Computed Young's modulus and volume per atom of selected crystals that contain zinc

For 7 crystals that contain zinc, the Young's modulus and volume per atom given below were obtained from PET-OMat-S calculations performed in UPET 0.3.1.

| crystal | Young's modulus (GPa) | volume per atom (Å³) |
|---|---|---|
| LaVZn2 (P4/mmm) | 56 | 19.94 |
| ZnCo (CsCl type) | 149 | 11.95 |
| ZnCd5Se4S2 (P3m1) | 46 | 27.58 |
| ZnNi (P4/mmm) | 160 | 12.01 |
| Zn4Cd4SeS7 (P3m1) | 59 | 23.57 |
| ZnAlSbS (R3m) | 67 | 25.43 |
| Zn3HgTe3S (Pmm2) | 52 | 28.77 |

Across the table, volume per atom and Young's modulus tend to run in opposite directions: crystals with a larger volume per atom mostly have a lower Young's modulus. Comparing ZnAlSbS with LaVZn2 gives a counterexample. The volume per atom of ZnAlSbS (25.43 Å³) exceeds that of LaVZn2 (19.94 Å³), while the Young's modulus of ZnAlSbS (67 GPa) is higher than that of LaVZn2 (56 GPa).